## Table of band gap and effective hole mass across crystals of three elements

The following table gives calculated band gap and effective hole mass for 11 crystals of three elements. The calculations used BLYP and were carried out in SIESTA. Structural relaxation was done separately, with PBEsol, ahead of the calculations reported here. The mean atomic mass is listed for reference only. It is taken from the formula and was not calculated.

```
crystal          mean atomic mass (u)  band gap (eV)  hole mass (mₑ)
GaAlSb2 (P-4m2)                  85.1          0.495           0.088
ZnCd7S8 (Cm)                     69.3          1.390           0.375
Zn3Cd5S8 (Cm)                    63.4          1.555           0.419
Hf3TiO8 (Pmm2)                   59.3          2.713           1.587
Zn5Cd3S8 (Cm)                    57.5          1.835           0.439
ZrHfO4 (Pc)                      55.6          3.984           1.880
HfSn3O8 (Pmmm)                   55.2          1.426           1.609
GeSn3O8 (Pmmm)                   46.4          0.525           1.611
SiSn3O8 (Pmmm)                   42.7          0.953           1.853
Si3SnO8 (Pmmm)                   27.6          3.029           1.428
Mg2SiO4 (P-3m1)                  20.1          4.948           3.443
```

Sorting by mean atomic mass and by effective hole mass gives broadly opposite orders, since crystals with a higher mean atomic mass tend to have a smaller effective hole mass. When ZrHfO4 and Si3SnO8 are compared, the tendency is reversed: ZrHfO4 has the higher mean atomic mass, 55.6 u against 27.6 u, yet its effective hole mass is larger, 1.880 mₑ against 1.428 mₑ.

As a rule, BLYP underestimates band gaps compared with measurement.